Table of maximum gap near the Fermi level and defect formation energy for copper interstitials in crystals that contain oxygen

The table below gives the maximum gap near the Fermi level and defect formation energy for 11 copper interstitials in crystals that contain oxygen, all of them calculated with PBE in the unnamed code.

```
crystal    crystal structure                                                                       defect  max. gap near the Fermi level (eV)  defect formation energy (eV)
ZnCdO2                 P-4m2                                            Cu interstitial, cell of 33 atoms                                 0.3                          1.56
ZrHfTi2O8                 P2                                            Cu interstitial, cell of 37 atoms                                 1.2                          2.57
Na2O            antifluorite                                            Cu interstitial, cell of 49 atoms                                 1.4                          3.07
Ta2O5                   Cmmm   Cu interstitial, +1.5% biaxial strain in the (001) plane, cell of 43 atoms                                 1.2                          2.31
SrCeO3                  P3m1  Cu interstitial, −1.5% biaxial strain in the (0001) plane, cell of 46 atoms                                 1.0                          2.42
MgCdSn2O6                 R3                                            Cu interstitial, cell of 41 atoms                                 0.4                          3.07
TaInO4                  P2/c                                            Cu interstitial, cell of 25 atoms                                 1.7                          3.81
MgAlInO4                 R3m                                            Cu interstitial, cell of 29 atoms                                 1.1                          4.24
LaYTa2O8                  C2                                            Cu interstitial, cell of 25 atoms                                 1.7                          4.25
MgO                 wurtzite                                            Cu interstitial, cell of 49 atoms                                 2.2                          5.12
ScGaO3                    Cm                                            Cu interstitial, cell of 31 atoms                                 1.1                          3.27
```

The calculated maximum gap near the Fermi level is smallest for the Cu interstitial in ZnCdO2, with 0.3 eV, and largest for the Cu interstitial in MgO, with 2.2 eV. On the whole, the maximum gap near the Fermi level rises with the defect formation energy: where the defect formation energy is higher, the maximum gap near the Fermi level is mostly larger too. The trend breaks down for the Cu interstitial in MgCdSn2O6 relative to the Cu interstitial in Ta2O5. Its defect formation energy is higher, at 3.07 eV against 2.31 eV, but its maximum gap near the Fermi level is smaller, at 0.4 eV against 1.2 eV. All defects are neutral, and their energies refer to atoms exchanged with the pure elements.